This table holds calculated band gap and effective electron mass for 7 crystals of space group P4mm, obtained with GLLB-SC in GPAW. The structures had been relaxed beforehand with r2SCAN. The mean atomic mass was not a calculated result but followed from the formula. Whether all of these crystals can be made was not settled by the calculations, and some are known only on paper.

| crystal | band gap (eV) | mean atomic mass (u) | electron mass (mₑ) |
|---|---|---|---|
| SnPbCl2F2 | 4.45 | 72 | 0.498 |
| BaTiO3 | 3.79 | 47 | 0.821 |
| NaSn2BiO6 | 3.54 | 57 | 0.330 |
| SnPbBr2F2 | 3.72 | 87 | 0.459 |
| SnPbI2F2 | 3.18 | 103 | 0.423 |
| CaTiPb2O6 | 1.57 | 60 | 0.441 |
| Ba2TiSnO6 | 4.65 | 54 | 0.543 |

BaTiO3 had the largest effective electron mass, 0.821 mₑ, and NaSn2BiO6 the smallest, 0.330 mₑ. As a tendency, crystals with a larger effective electron mass also showed a larger band gap. A counterexample was CaTiPb2O6 compared with NaSn2BiO6. Its effective electron mass of 0.441 mₑ exceeded the 0.330 mₑ of NaSn2BiO6, but its band gap of 1.57 eV was smaller than the 3.54 eV of NaSn2BiO6. For the crystals that contain titanium, 3 in all, the mean effective electron mass came to 0.602 mₑ. The others averaged 0.427 mₑ.